Change in volume per atom and distance to the site's neighbours for a set of point defects in crystals that contain tungsten

For 15 point defects in crystals that contain tungsten I computed change in volume per atom and distance to the site's neighbours at the PBE+D3(BJ) level in GPAW. The table gives the values.

| crystal | crystal structure | defect | change in volume (%) | mean distance to neighbours (Å) |
|---|---|---|---|---|
| W2TeSe3 | P3m1 | Bi-doped, cell of 24 atoms | 5.1 | 2.769 |
| TaWS4 | P-6m2 | Sb-doped, cell of 24 atoms | 4.0 | 2.569 |
| TaWMo2Se8 | P-6m2 | 25% Sb | 2.9 | 2.768 |
| W2SeS3 | P3m1 | I-doped, cell of 36 atoms | 1.1 | 2.801 |
| TaW3S8 | P-6m2 | 4.17% Sb | 0.9 | 2.791 |
| WMo3S8 | Cm | 12.5% Cl | 0.7 | 2.508 |
| NbWS4 | P-6m2 | 25% Cl | 0.4 | 2.503 |
| W3MoS8 | P-6m2 | 11.1% Ta | 0.2 | 2.438 |
| WMoTeS3 | P3m1 | 8.33% Cl | 0.1 | 2.523 |
| WMoTe2S2 | Pm | 12.5% As | -0.1 | 2.614 |
| NbWSe4 | P-3m1 | P-doped, cell of 36 atoms | -0.4 | 2.436 |
| W4Te3Se5 | P3m1 | 20% P | -1.4 | 2.397 |
| ReWMo2S8 | Pmm2 | 6.25% P | -1.6 | 2.437 |
| WMoTe2Se2 | P3m1 | As-doped, cell of 24 atoms | -1.9 | 2.576 |
| W3MoSe4S4 | P-6m2 | 25% P | -2.0 | 2.417 |

- The largest distance to the site's neighbours in the table belongs to I-doped W2SeS3 (2.801 Å), the smallest to W4Te3Se5 with 20% P (2.397 Å).
- On the whole, a larger change in volume per atom goes with a larger distance to the site's neighbours in this table.
- W3MoS8 with 11.1% Ta and As-doped WMoTe2Se2 are an exception. W3MoS8 with 11.1% Ta has the larger change in volume per atom (0.2 % against -1.9 %). Yet its distance to the site's neighbours is smaller, at 2.438 Å against 2.576 Å.
- I separated the 3 crystals that contain tantalum from the rest. Their mean distance to the site's neighbours is 2.709 Å, that of the rest 2.535 Å.